**Properties of sheets that contain selenium: layer spacing and mean nearest-neighbour distance**

The following entries cover 8 sheets that contain selenium. Their layer spacing and mean nearest-neighbour distance are calculated values, obtained with PBE+D3(BJ) in VASP 6.6.1.

| crystal | form | layer spacing (Å) | mean nearest-neighbour distance (Å) |
|---|---|---|---|
| Hf2TeSe3 | 2 layers | 6.3062 | 2.7037 |
| ZrSeS | turned 180°, S over S | 5.9905 | 2.6015 |
| VSnSe4 | 2 layers | 5.7953 | 2.5268 |
| TiPdMoSe6 | 2 layers | 6.0141 | 2.5120 |
| GaSe | parallel, Se over Se | 8.5905 | 2.4613 |
| MoSeS | 5 layers | 6.2374 | 2.4453 |
| ReMoSe2S2 | 2 layers | 6.2570 | 2.4279 |
| SiSeS | turned 180°, Se over Si | 5.9399 | 2.3722 |

Sorting the crystals by layer spacing leaves the mean nearest-neighbour distance without any clear pattern. No crystal in the table exceeds the layer spacing of GaSe, which is 8.5905 Å, and none falls below that of VSnSe4, which is 5.7953 Å.